The table below lists the ionisation energy and minimum direct gap of 6 films that contain aluminium, all of which I calculated with revPBE+D3(BJ) in SIESTA 5.4.2. Before these calculations, I had relaxed the crystal structures with PBEsol.

| crystal | crystal structure | film | ionisation energy (eV) | minimum direct gap (eV) |
|---|---|---|---|---|
| GaAlSb2(11-20) | R3m | 4.3 Å | 4.72 | 1.490 |
| AlB2N3(11-20) | P3m1 | 8.2 Å | 5.12 | 2.444 |
| AlGaInN3(100) | P2_1 | 14.7 Å | 5.24 | 1.610 |
| Al3In2As2P3(11-20) | R3m | 8.1 Å | 5.26 | 1.634 |
| AlGa2AsP2(010) | Cm | 3.9 Å | 5.36 | 2.120 |
| LiAlO2(001) | P4_12_12 | 7.8 Å | 6.21 | 3.906 |

- In general I found that a higher ionisation energy goes together with a larger minimum direct gap, but not in every case.
- For Al3In2As2P3(11-20) and AlB2N3(11-20), the relation is reversed. The ionisation energy of Al3In2As2P3(11-20) is higher (5.26 eV against 5.12 eV), but its minimum direct gap is smaller (1.634 eV against 2.444 eV).
- At the top of the range for ionisation energy is LiAlO2(001) with 6.21 eV, and at the bottom is GaAlSb2(11-20) with 4.72 eV.
- The mean ionisation energy is 5.11 eV among the 3 crystals that contain gallium and 5.53 eV among those that do not.